For 12 crystals that contain tin I have computed the elastic constant C13, bulk modulus and elastic constant C33 with PET-OMAD-S+D3(BJ), using UPET. The results are collected in the table below.

```
crystal              C13 (GPa)  bulk modulus (GPa)  C33 (GPa)
Mg2SiSnN4 (I-4)          139.1                 154      174.8
GeSn3O8 (R-3)            116.8                 220      414.7
Mg4SiSn3N8 (P3m1)         84.6                 134      200.9
Mg4Si3SnN8 (P3m1)         83.4                 153      285.0
Si2SnC3 (P3m1)            73.8                 185      442.0
SiSnC2 (P3m1)             70.4                 171      405.1
Si5SnC6 (P3m1)            66.5                 202      494.2
MgSnN2 (R3m)              66.2                 127      232.4
Si7SnC8 (R3m)             65.0                 205      502.0
Si5SnC6 (P31m)            64.0                 205      492.6
CsRbSn2Cl6 (P4/mmm)        7.3                  26       64.5
Rb2GeSnBr6 (P4/mmm)        6.6                  25       61.5
```

Of the crystals in the table, GeSn3O8 has the highest bulk modulus, 220 GPa, and Rb2GeSnBr6 the lowest, 25 GPa. By and large, bulk modulus and elastic constant C33 move in the same direction in this table.

I note an exception in GeSn3O8 and Si5SnC6 (P3m1). Although GeSn3O8 has a higher bulk modulus (220 GPa) than Si5SnC6 (P3m1) (202 GPa), its elastic constant C33 of 414.7 GPa is lower than the 494.2 GPa found for Si5SnC6 (P3m1). I have separated the 8 crystals that contain silicon from the rest. Their mean bulk modulus is 176 GPa, against 100 GPa for the others.